Band gaps of crystals that contain oxygen

The table below lists band gaps for 11 crystals that contain oxygen, calculated with revPBE in FLEUR. The input structures are LDA-relaxed. The average atomic mass column is taken from the chemical formula, not computed.

| crystal | mean atomic mass (u) | band gap (eV) |
|---|---|---|
| HfTiO4 (I4_1/a) | 48.4 | 3.33 |
| HfO2 (P4_2/nmc) | 70.2 | 4.73 |
| MnSnO4 (Cmmm) | 39.6 | 0.24 |
| HfTiO4 (P2_1/c) | 48.4 | 2.31 |
| ZrO2 (fluorite) | 41.1 | 3.48 |
| ZrO2 (I4_1/amd) | 41.1 | 4.04 |
| Mg2CuO3 (P-3m1) | 26.7 | 0.00 |
| MnGeO4 (Cmmm) | 31.9 | 0.15 |
| Mg2CdO3 (P-3m1) | 34.8 | 2.34 |
| SiO2 (P3_221) | 20.0 | 6.19 |
| ZrNb3O8 (Cmmm) | 41.5 | 0.00 |

There is no discernible trend of mean atomic mass with band gap among these entries.